Listed below are 15 films with (001) faces with their surface energy, work function and mean nearest-neighbour distance. The values were calculated in VASP 6.6.1 at the PBEsol level.

\begin{tabular}{lrrrrr}
\hline
crystal & crystal structure & film & surface energy (J/m²) & work function (eV) & mean nearest-neighbour distance (Å) \\
\hline
PrAs(001) & rock salt & 5.9 Å & 0.769 & 3.508 & 2.9104 \\
Ti(001) & fcc & 18.3 Å & 1.767 & 4.165 & 2.8117 \\
Ta(001) & bcc & 10.0 Å & 2.760 & 3.885 & 2.7668 \\
Mo(001) & bcc & 6.3 Å & 3.545 & 3.947 & 2.5867 \\
TiCu(001) & P4/nmm & 17.5 Å & 2.717 & 4.253 & 2.5585 \\
HfNi(001) & Cmcm & 12.0 Å & 2.248 & 4.120 & 2.5578 \\
WMo2Si6(001) & C222 & 19.8 Å & 2.209 & 4.273 & 2.5188 \\
AlCoRu(001) & Cmcm & 10.6 Å & 2.099 & 4.835 & 2.4185 \\
PtSi(001) & Pnma & 14.8 Å & 1.720 & 4.790 & 2.4086 \\
Co3Pd2(001) & C2/m & 4.1 Å & 2.263 & 4.535 & 2.4034 \\
Fe3Co2(001) & I4/mmm & 14.1 Å & 2.936 & 4.046 & 2.4016 \\
RuSi(001) & P2\_13 & 4.7 Å & 2.324 & 4.700 & 2.3810 \\
LuNi4As2(001) & P4\_2/mnm & 5.6 Å & 1.845 & 4.351 & 2.3745 \\
CoReSi2(001) & P2\_1 & 9.3 Å & 2.731 & 4.472 & 2.3405 \\
GaMo4S8(001) & F-43m & 14.5 Å & 0.528 & 5.018 & 2.3084 \\
\hline
\end{tabular}

In most cases, a larger mean nearest-neighbour distance went with a smaller work function. AlCoRu(001) and LuNi4As2(001) went against this. With a mean nearest-neighbour distance of 2.4185 Å, AlCoRu(001) exceeded LuNi4As2(001), at 2.3745 Å, yet the work function of AlCoRu(001) was 4.835 eV and thus larger than the 4.351 eV of LuNi4As2(001). The largest mean nearest-neighbour distance in the table, 2.9104 Å, was found for PrAs(001). The smallest, 2.3084 Å, was found for GaMo4S8(001).